Calculated density, band gap and volume per atom for crystals of space group I-42m that contain oxygen

Calculated data: density, band gap and volume per atom of 13 crystals of space group I-42m that contain oxygen. Method: PBE. Program: VASP. Mean atomic mass comes from the formula alone, not from the calculations.

| crystal | density (g/cm³) | band gap (eV) | mean atomic mass (u) | volume per atom (Å³) |
|---|---|---|---|---|
| NaScTi2O6 | 3.961 | 2.08 | 26.0 | 10.89 |
| NaScZr2O6 | 4.481 | 3.04 | 34.6 | 12.84 |
| La2MoO6 | 5.161 | 3.56 | 52.2 | 16.79 |
| SrTi2PbO6 | 6.533 | 1.92 | 48.7 | 12.37 |
| CrBi2O6 | 6.817 | 2.44 | 62.9 | 15.32 |
| NaScHf2O6 | 6.899 | 3.12 | 52.1 | 12.54 |
| Zr2HfGeO8 | 6.976 | 4.09 | 46.8 | 11.14 |
| TlAg2AsO4 | 6.979 | 1.58 | 69.9 | 16.63 |
| Zr2HfNbO8 | 7.090 | 0.00 | 48.5 | 11.36 |
| InAgSn2O6 | 7.181 | 0.00 | 55.6 | 12.86 |
| LaGa2BiO6 | 8.042 | 2.45 | 58.3 | 12.04 |
| CaHf2PbO6 | 8.546 | 3.40 | 70.0 | 13.61 |
| Hf2InAgO6 | 8.678 | 0.92 | 67.6 | 12.93 |

A higher mean atomic mass mostly goes with a larger volume per atom in this table. An example that breaks the trend is Hf2InAgO6, whose mean atomic mass of 67.6 u is higher than the 52.2 u of La2MoO6, but whose volume per atom of 12.93 Å³ is smaller than the 16.79 Å³ of La2MoO6. LaGa2BiO6 and NaScZr2O6 also break the trend. LaGa2BiO6 has the higher mean atomic mass (58.3 u against 34.6 u), but its volume per atom of 12.04 Å³ is smaller than the 12.84 Å³ of NaScZr2O6. Band gaps here are from PBE, which usually underestimates them.